The table lists the maximum shift of a host atom, density of states near the Fermi level and defect formation energy of 10 tungsten vacancies. All values were calculated with PBE in the unnamed plane-wave code.

```
crystal  crystal structure                                     defect  max. shift of a host atom (Å)  DOS within 0.4 eV of the Fermi level (states/eV per atom)  defect formation energy (eV)
RuWN2                 P3m1  W vacancy (site 1 of 2), cell of 31 atoms                           0.47                                                       0.56                          −0.5
TaWO4              P-42_1m                W vacancy, cell of 23 atoms                           0.28                                                       0.35                          −0.3
WB                I4_1/amd                W vacancy, cell of 31 atoms                           0.12                                                       0.33                           1.5
WN                wurtzite                W vacancy, cell of 35 atoms                           0.27                                                       0.59                           1.6
WMoN2                 P3m1                W vacancy, cell of 35 atoms                           0.29                                                       0.61                           1.7
Ni3W2Si           P6_3/mmc                W vacancy, cell of 35 atoms                           0.04                                                       0.94                           2.8
NbWMo2                Cmm2                W vacancy, cell of 35 atoms                           0.05                                                       0.65                           3.8
TaWSe4                   –         W vacancy, sheet, cell of 35 atoms                           0.24                                                       0.50                           3.9
TaW                   Cmmm                W vacancy, cell of 31 atoms                           0.10                                                       0.81                           4.0
NbW                   Cmmm                W vacancy, cell of 31 atoms                           0.08                                                       0.79                           4.0
```

Maximum shift of a host atom and defect formation energy tend to move in opposite directions. Where the maximum shift of a host atom is larger, the defect formation energy is usually lower. The W vacancy in TaW and the W vacancy in Ni3W2Si run against this trend. The W vacancy in TaW has the larger maximum shift of a host atom (0.10 Å against 0.04 Å). Yet its defect formation energy is higher, at 4.0 eV against 2.8 eV. Another exception is found for the W vacancy in WMoN2 and the W vacancy in WB. The maximum shift of a host atom of the W vacancy in WMoN2 is larger, at 0.29 Å compared with 0.12 Å for the W vacancy in WB. Yet the defect formation energy of the W vacancy in WMoN2 is higher, at 1.7 eV compared with 1.5 eV. The maximum shift of a host atom of the W vacancy in RuWN2 is the largest in this set, at 0.47 Å. At the other end, the W vacancy in Ni3W2Si has a maximum shift of a host atom of 0.04 Å.